**Formation energy and mean nearest-neighbour distance computed for crystals of space group Imm2 that contain germanium**

Calculated values of formation energy and mean nearest-neighbour distance for 8 crystals of space group Imm2 that contain germanium follow. Method: PBE, program: VASP 6.6.1. The mean atomic mass is not a calculated result. It follows from the formula.

```json
[
  {"crystal": "SiGe", "mean atomic mass (u)": 50.4, "formation energy (eV/atom)": 0.017, "mean nearest-neighbour distance (Å)": 2.394},
  {"crystal": "SiGe2", "mean atomic mass (u)": 57.8, "formation energy (eV/atom)": 0.018, "mean nearest-neighbour distance (Å)": 2.440},
  {"crystal": "Zn3Ge3P4Br4", "mean atomic mass (u)": 61.3, "formation energy (eV/atom)": -0.121, "mean nearest-neighbour distance (Å)": 2.497},
  {"crystal": "Ge5Se2S3", "mean atomic mass (u)": 61.7, "formation energy (eV/atom)": -0.210, "mean nearest-neighbour distance (Å)": 2.537},
  {"crystal": "Hf3Ge3N8", "mean atomic mass (u)": 61.8, "formation energy (eV/atom)": -0.660, "mean nearest-neighbour distance (Å)": 1.982},
  {"crystal": "Si4Ge3Sn3", "mean atomic mass (u)": 68.6, "formation energy (eV/atom)": 0.120, "mean nearest-neighbour distance (Å)": 2.514},
  {"crystal": "Zn3Ge3Sb4F4", "mean atomic mass (u)": 69.8, "formation energy (eV/atom)": -0.657, "mean nearest-neighbour distance (Å)": 2.290},
  {"crystal": "Si2GeSn3", "mean atomic mass (u)": 80.8, "formation energy (eV/atom)": 0.131, "mean nearest-neighbour distance (Å)": 2.599}
]
```

The formation energy and the mean nearest-neighbour distance tend to increase together across the table. SiGe2 and Ge5Se2S3 go against this: SiGe2 has the higher formation energy (0.018 eV/atom against -0.210 eV/atom), yet its mean nearest-neighbour distance is smaller, 2.440 Å against 2.537 Å. The formation energy ranges from -0.660 eV/atom for Hf3Ge3N8 to 0.131 eV/atom for Si2GeSn3.